**Table of lattice parameter a, Poisson's ratio and density for crystals of space group Pm-3m that contain oxygen**

The table lists the lattice parameter a, Poisson's ratio and density of 15 crystals of space group Pm-3m that contain oxygen, as calculated with MACE-MPA-0 in MACE. Mean atomic masses are taken from the formulas and are not results of the calculations.

```
crystal,mean atomic mass (u),a (Å),Poisson's ratio,density (g/cm³)
Ba3GeO,100.1,5.3965,0.273,5.3
Ba3GaO,99.5,5.4700,0.266,5.0
Sr3PbO,97.2,5.1898,0.199,5.8
BaEu3O4,82.2,5.2496,0.227,7.5
Sr3SnO,79.5,5.1607,0.186,4.8
Sr3ZnO,68.8,5.1859,0.203,4.1
Ca3PbO,68.7,4.9062,0.200,4.8
Cd4SO3,66.2,4.9680,0.342,7.2
Y3ScO,65.5,4.8944,0.232,4.6
Y3MgO,61.4,4.8454,0.259,4.5
Sc3InO,53.1,4.4778,0.232,4.9
Zn3CdO4,46.6,4.4718,0.347,6.9
Sc4O,39.2,4.5662,0.249,3.4
Ca3ZnO4,31.2,4.7245,0.240,3.9
Ca3MnO4,29.9,4.7617,0.221,3.7
```

Of all crystals in the table, Sr3SnO has the lowest Poisson's ratio (0.186) and Zn3CdO4 the highest (0.347). When the density and the Poisson's ratio are compared across the table, no consistent relation is found. Among the listed crystals, 3 contain strontium. Their mean Poisson's ratio is 0.196, against 0.257 for the others.